The following table gives the estimated Vickers hardness and elastic constant C11 of 9 crystals that contain antimony. The values are results of MACE-MPA-0 calculations carried out in MACE 0.3.16.

```
crystal	structure	estimated Vickers hardness (GPa)	C11 (GPa)
Al2SbP	P-4m2	5.2	122.03
Al4Sb2AsP	I-4	4.9	93.34
Ga5SbAs4	R3m	4.3	100.20
Ga4InSb4P	I-4	3.9	77.63
AlGa2Sb3	P3m1	3.9	91.47
Al4GaSb2As3	I-4m2	4.4	109.01
Al8SbP7	R3m	6.0	151.26
Al2Ga4SbAs5	P3m1	4.6	106.79
In4SbAsP2	I-42m	3.2	72.94
```

The elastic constant C11 ranges from 72.94 GPa for In4SbAsP2 to 151.26 GPa for Al8SbP7. On the whole, the estimated Vickers hardness is higher where the elastic constant C11 is higher. An exception is Al4GaSb2As3: its elastic constant C11 is higher than that of Al4Sb2AsP (109.01 GPa against 93.34 GPa), yet its estimated Vickers hardness is lower (4.4 GPa against 4.9 GPa). Dividing the table by whether the crystals contain aluminium gives a mean elastic constant C11 of 112.32 GPa for the 6 that do and 83.59 GPa for those that do not.